### Maximum atomic spin moment, bulk modulus, transverse speed of sound and shear modulus of crystals that contain chromium

This page collects calculated maximum atomic spin moment, bulk modulus, transverse speed of sound and shear modulus for 12 crystals that contain chromium. The calculations were carried out in the unnamed plane-wave code at the PBEsol level.

```json
[
  {"crystal": "ZrCrN2", "structure": "P-3m1", "max. spin moment of an atom (μB)": 1.934, "bulk modulus (GPa)": 239, "transverse speed of sound (km/s)": 4.674, "shear modulus (GPa)": 149.6},
  {"crystal": "NaCrS2", "structure": "R-3m", "max. spin moment of an atom (μB)": 2.681, "bulk modulus (GPa)": 65, "transverse speed of sound (km/s)": 3.427, "shear modulus (GPa)": 39.0},
  {"crystal": "MgCr2O4", "structure": "spinel", "max. spin moment of an atom (μB)": 2.404, "bulk modulus (GPa)": 186, "transverse speed of sound (km/s)": 4.053, "shear modulus (GPa)": 72.7},
  {"crystal": "CrPdPt3", "structure": "Cm", "max. spin moment of an atom (μB)": 1.709, "bulk modulus (GPa)": 197, "transverse speed of sound (km/s)": 2.437, "shear modulus (GPa)": 102.6},
  {"crystal": "TaCrC2", "structure": "P4/mmm", "max. spin moment of an atom (μB)": 1.755, "bulk modulus (GPa)": 284, "transverse speed of sound (km/s)": 4.225, "shear modulus (GPa)": 190.6},
  {"crystal": "NbCrN2", "structure": "Imma", "max. spin moment of an atom (μB)": 2.041, "bulk modulus (GPa)": 298, "transverse speed of sound (km/s)": 4.266, "shear modulus (GPa)": 136.4},
  {"crystal": "CrPd4", "structure": "I4/m", "max. spin moment of an atom (μB)": 2.891, "bulk modulus (GPa)": 186, "transverse speed of sound (km/s)": 2.385, "shear modulus (GPa)": 63.1},
  {"crystal": "Cr2Pd5Pt", "structure": "I4/mmm", "max. spin moment of an atom (μB)": 2.708, "bulk modulus (GPa)": 208, "transverse speed of sound (km/s)": 2.749, "shear modulus (GPa)": 92.3},
  {"crystal": "CrSbO3", "structure": "R3c", "max. spin moment of an atom (μB)": 2.362, "bulk modulus (GPa)": 99, "transverse speed of sound (km/s)": 3.083, "shear modulus (GPa)": 59.6},
  {"crystal": "CrPt4", "structure": "I4/m", "max. spin moment of an atom (μB)": 1.469, "bulk modulus (GPa)": 260, "transverse speed of sound (km/s)": 2.449, "shear modulus (GPa)": 115.3},
  {"crystal": "VCrB4", "structure": "Pmma", "max. spin moment of an atom (μB)": 0.915, "bulk modulus (GPa)": 280, "transverse speed of sound (km/s)": 6.318, "shear modulus (GPa)": 213.8},
  {"crystal": "ZrCrCN", "structure": "P4/mmm", "max. spin moment of an atom (μB)": 1.991, "bulk modulus (GPa)": 243, "transverse speed of sound (km/s)": 4.867, "shear modulus (GPa)": 157.1}
]
```

In general, the shear modulus is lower where the maximum atomic spin moment is larger. An exception is found for Cr2Pd5Pt and CrSbO3: the maximum atomic spin moment of Cr2Pd5Pt is larger (2.708 μB against 2.362 μB), yet its shear modulus is higher (92.3 GPa against 59.6 GPa).